## Calculated volume per atom, shear modulus and maximum zone-centre phonon frequency without LO shift of crystals of space group P-3m1

This table holds calculated volume per atom, shear modulus and maximum zone-centre phonon frequency without LO shift for 15 crystals of space group P-3m1. I ran the calculations in MACE at the MACE-MPA-0 level.

```
crystal,volume per atom (Å³),shear modulus (GPa),"max. phonon at Γ, no LO shift (cm⁻¹)"
Ti2NbCN2,10.14,173,631.77
ZrTaN2,11.62,121,396.12
Co5Cu,11.07,91,242.03
ZrTa2SiC2,13.84,77,497.59
Zr4Al2CO,16.79,66,488.09
MnFe5,10.70,65,179.01
ScIn3O6,13.68,50,591.52
Co2IrSi6,13.84,48,376.59
Al3Co,14.05,40,279.89
GaIn3Cu4O8,13.64,35,649.59
Zn2PbS3,19.67,23,268.13
LiNiSn2,20.47,21,334.05
GaIn2Sb3,27.02,18,102.30
Rb4CoAuC4,26.11,15,1742.82
CsNaI2,46.23,5,130.74
```

The shear modulus of Ti2NbCN2, 173 GPa, is the highest in the table, and that of CsNaI2, 5 GPa, is the lowest. In most pairs of crystals, the one with the higher shear modulus has the smaller volume per atom. The tendency does not hold for Zr4Al2CO and GaIn3Cu4O8. The shear modulus of Zr4Al2CO is higher (66 GPa against 35 GPa), but its volume per atom (16.79 Å³) is larger than that of GaIn3Cu4O8 (13.64 Å³).